For 13 films that contain cobalt I calculated the work function and density of states near the Fermi level with r2SCAN, using GPAW. The results are in the table. I used structures that had been relaxed beforehand with PBE.

| crystal | crystal structure | film | work function (eV) | DOS within 0.2 eV of the Fermi level (states/eV per atom) |
|---|---|---|---|---|
| Co2MoB4(001) | Immm | 12.4 Å | 5.041 | 0.36 |
| AlCo(110) | CsCl type | 18.1 Å | 4.911 | 0.43 |
| CoCuSi2(010) | – | 12 Å, Cu at the surface | 3.973 | 0.47 |
| Co2CuAuSi4(010) | – | 12 Å, Au at the surface | 4.221 | 0.48 |
| AlGa2Co3(110) | – | 12 Å, Al at the surface | 4.924 | 0.53 |
| CoAuSi2(100) | Pmn2_1 | 7.0 Å | 4.858 | 0.53 |
| GaCo(110) | – | 12 Å, Ga at the surface | 4.910 | 0.53 |
| Al5Co2Rh3(100) | C2/m | 6.0 Å | 4.545 | 0.55 |
| CoSbS(100) | Pmn2_1 | 7.3 Å | 4.895 | 0.58 |
| TiCoSi(100) | Pnma | 9.2 Å | 4.905 | 0.70 |
| TiGa2Co3(110) | – | 12 Å, Ti at the surface | 4.778 | 0.77 |
| HfCo2Si2(100) | I4/mmm | 9.3 Å | 4.642 | 0.81 |
| CoWP(010) | Pnma | 5.6 Å | 4.889 | 0.85 |

The smallest work function belonged to CoCuSi2(010) (3.973 eV) and the largest work function to Co2MoB4(001) (5.041 eV). Across these crystals, knowing the work function told little about the density of states near the Fermi level.